Gap between filled and empty levels and maximum atomic spin moment across a set of point defects in crystals that contain nitrogen

The table below lists the calculated gap between filled and empty levels and maximum atomic spin moment of 9 point defects in crystals that contain nitrogen, obtained with HSE06 in the unnamed code. We used crystal structures relaxed earlier with PBEsol.

```
crystal     crystal structure                                                             defect  gap between filled and empty levels (eV)  max. spin moment of an atom (μB)
YSc2In2N5                C2/m           N vacancy (next to 3 In, 1 Sc and 2 Y), cell of 29 atoms                                     0.081                              0.06
ScInN2                 P4/mmm                                       Sc vacancy, cell of 31 atoms                                     0.000                              0.13
Ge3N4                   I-43d                                       Ge vacancy, cell of 27 atoms                                     1.550                              0.58
ZrHf2Si3N8                 P1                          N vacancy (site 8 of 8), cell of 27 atoms                                     0.718                              0.10
Si3N4                  P6_3/m                                         Sb-doped, cell of 42 atoms                                     1.320                              0.16
GaInN2                  P-4m2                    25% Eu, −0.5% biaxial strain in the (001) plane                                     1.351                              5.86
ScAl2GaN4                  Pm  Zr-doped, +3% biaxial strain in the (010) plane, cell of 32 atoms                                     0.363                              0.17
LaN3O6                    R3m                                                            6.67% C                                     0.229                              0.08
HfGe2N4                    Cc                                          C-doped, cell of 28 atoms                                     1.460                              0.40
```

At one end of the range sits the Ge vacancy in Ge3N4, with a gap between filled and empty levels of 1.550 eV. At the other end is the Sc vacancy in ScInN2, with 0.000 eV. There is a general trend for the maximum atomic spin moment to be larger where the gap between filled and empty levels is larger. LaN3O6 with 6.67% C does not fit this tendency: its gap between filled and empty levels is larger than that of the Sc vacancy in ScInN2 (0.229 eV against 0.000 eV), yet its maximum atomic spin moment is smaller (0.08 μB against 0.13 μB). Splitting the table helps here: the 3 crystals that contain scandium average 0.148 eV in gap between filled and empty levels, the remaining ones 1.105 eV.